The table lists the volume per atom and net spin moment per atom of 7 crystals that contain chromium, all calculated with PBE+U in VASP 6.6.1.

| crystal | structure | volume per atom (Å³) | net moment per atom (μB) |
|---|---|---|---|
| CaV4Cr3O12 | P-1 | 10.6 | 0.8 |
| Sr4CrRuO8 | Cmmm | 13.9 | 0.0 |
| La3CrAl5O14 | C2 | 12.6 | 0.1 |
| ScZn2CrO5 | P6_3/mmc | 12.0 | 0.3 |
| CsCrBeF6 | P2_1/m | 16.0 | 0.0 |
| Ca3Mn2CrO8 | P2_1 | 12.1 | 0.7 |
| Cr2Tl3SbO6 | C2/m | 16.3 | 0.0 |

The volume per atom barely separates ScZn2CrO5 (12.0 Å³) from Ca3Mn2CrO8 (12.1 Å³), while the net spin moment per atom does: 0.3 μB against 0.7 μB. Crystals with a larger volume per atom mostly have a smaller net spin moment per atom. Compare Ca3Mn2CrO8 and ScZn2CrO5: the volume per atom is 12.1 Å³ for Ca3Mn2CrO8 and 12.0 Å³ for ScZn2CrO5, while the net spin moment per atom is 0.7 μB and 0.3 μB. Against the tendency, the net spin moment per atom of Ca3Mn2CrO8 is larger.